Crystals of two elements: volume per atom and density

The table covers 9 crystals of two elements. Their volume per atom and density were not measured but calculated, using GFN1-xTB as implemented in tblite 0.8.0. The mean atomic mass in the table was not a result of the calculations but followed from the formula.

| crystal | structure | volume per atom (Å³) | mean atomic mass (u) | density (g/cm³) |
|---|---|---|---|---|
| Si2Ge | P3m1 | 22.7 | 43 | 3.1 |
| SiC3 | Cc | 7.7 | 16 | 3.5 |
| SiSn | Cc | 25.8 | 73 | 4.7 |
| GeC5 | P3m1 | 7.6 | 22 | 4.8 |
| SiSn3 | P-4m2 | 30.6 | 96 | 5.2 |
| CuCl | CsCl type | 15.7 | 49 | 5.3 |
| GeSn | Imm2 | 28.3 | 96 | 5.6 |
| Nb7V | P2/m | 17.6 | 88 | 8.3 |
| TaRu11 | R32 | 14.1 | 108 | 12.7 |

The highest density in the table belonged to TaRu11 (12.7 g/cm³), the lowest to Si2Ge (3.1 g/cm³). In most pairs of crystals, the one with the higher density also had the higher mean atomic mass. Not every pair followed it. Nb7V had a higher density than SiSn3 (8.3 g/cm³ against 5.2 g/cm³), but a mean atomic mass of 88 u, which was lower than the 96 u of SiSn3. Compared with Nb7V, SiSn3 has heavier atoms yet a lower density. Each atom of SiSn3 occupies 30.6 Å³ on average, against 17.6 Å³ in Nb7V, and this difference accounts for the result. SiSn3 and CuCl showed that a similar density (5.2 g/cm³ against 5.3 g/cm³) need not mean a similar mean atomic mass: they had 96 u and 49 u.